# Computed ionisation energy, electron affinity and minimum direct gap for sheets that contain selenium

The table below gives ionisation energy, electron affinity and minimum direct gap for 12 sheets that contain selenium. All values were obtained from LDA calculations carried out in PySCF. Relaxation of the crystal structures had been carried out earlier, with PBE+D3(BJ).

```
crystal              form  ionisation energy (eV)  electron affinity (eV)  minimum direct gap (eV)
MoSe2        single layer                    5.44                   3.878                     1.56
MoSeS            4 layers                    4.72                   4.057                     1.63
As2Se3           2 layers                    5.13                   4.465                     0.75
BiSb3Te4Se2  single layer                    5.24                   4.544                     1.00
PtSe2            2 layers                    4.82                   4.605                     0.79
ZnPbSe2      single layer                    6.08                   4.780                     1.51
BiSbSe3          2 layers                    5.55                   5.212                     0.41
HfSe2            3 layers                    5.74                   5.228                     1.54
HfSnSe4          2 layers                    5.92                   5.493                     0.82
ZrSe2            2 layers                    5.69                   5.527                     0.96
GeSn2Se6         2 layers                    6.08                   5.838                     0.43
GeSn3Se8         2 layers                    6.11                   5.926                     0.33
```

The values of the electron affinity span a range between MoSe2, at 3.878 eV, and GeSn3Se8, at 5.926 eV. In general, the electron affinity is larger where the ionisation energy is higher, with some exceptions.

An example that departs from the trend is ZnPbSe2. Its ionisation energy of 6.08 eV lies above the 5.69 eV of ZrSe2, yet its electron affinity is smaller: 4.780 eV against 5.527 eV. The tendency likewise fails for MoSe2 and PtSe2. At 5.44 eV, the ionisation energy of MoSe2 is higher than the 4.82 eV of PtSe2, while its electron affinity, at 3.878 eV, is smaller than that of PtSe2 (4.605 eV). For ZnPbSe2 and GeSn3Se8, the ionisation energy is nearly the same, 6.08 eV and 6.11 eV, whereas the electron affinity differs clearly, 4.780 eV compared with 5.926 eV. A mean electron affinity of 5.752 eV is found for the 3 crystals that contain tin, compared with 4.700 eV for the rest.